Calculated formation energy and volume per atom of crystals that contain zirconium

The formation energy and volume per atom in this table belong to 17 crystals that contain zirconium and result from calculations with MACE-MPA-0+D3(BJ) in MACE. You do not need a calculation for the mean atomic mass, since the formula already gives it.

| crystal | structure | mean atomic mass (u) | formation energy (eV/atom) | volume per atom (Å³) |
|---|---|---|---|---|
| ZrHfO4 | I4_1/a | 55.62 | -3.6609 | 11.3 |
| Ba4ZrHf3O12 | Im-3m | 68.40 | -3.5829 | 14.8 |
| Zr5HfSi2O16 | I-4m2 | 39.45 | -3.4492 | 10.8 |
| ZrTiO4 | P2_1 | 33.85 | -3.3532 | 10.8 |
| ZrTiO4 | P2_1/c | 33.85 | -3.3435 | 11.7 |
| ZrTiO4 | P-4m2 | 33.85 | -3.2738 | 10.8 |
| SrZr2PbO6 | P4mm | 57.33 | -3.0381 | 14.8 |
| BaZr2PbO6 | P4/mmm | 62.30 | -3.0351 | 14.9 |
| ZrHfGe2O8 | Cmm2 | 45.25 | -2.6852 | 11.1 |
| Zr2TiPb3O9 | Pm | 66.39 | -2.5876 | 14.3 |
| ZrTiPb2O6 | P4mm | 64.95 | -2.5739 | 13.8 |
| LiZr2BiO6 | P4/mmm | 49.44 | -2.5680 | 14.2 |
| ZrTiPb2O6 | I4mm | 64.95 | -2.5668 | 13.7 |
| ZrTiPb2O6 | Amm2 | 64.95 | -2.5627 | 13.9 |
| Li2ZrTeO6 | R3 | 32.87 | -2.3262 | 11.0 |
| Zr5SeS9 | P3m1 | 54.91 | -1.6064 | 22.4 |
| Zr3HfSe8 | C2/c | 90.33 | -1.1982 | 23.1 |

As the volume per atom rises, the mean atomic mass tends to rise too. The tendency breaks for Zr5SeS9 and ZrTiPb2O6 (P4mm). With 22.4 Å³ against 13.8 Å³, the volume per atom of Zr5SeS9 is larger, yet its mean atomic mass (54.91 u) is lower than that of ZrTiPb2O6 (P4mm) (64.95 u).

Keep in mind that the calculations say nothing about whether each crystal can actually be made, and some exist only on paper.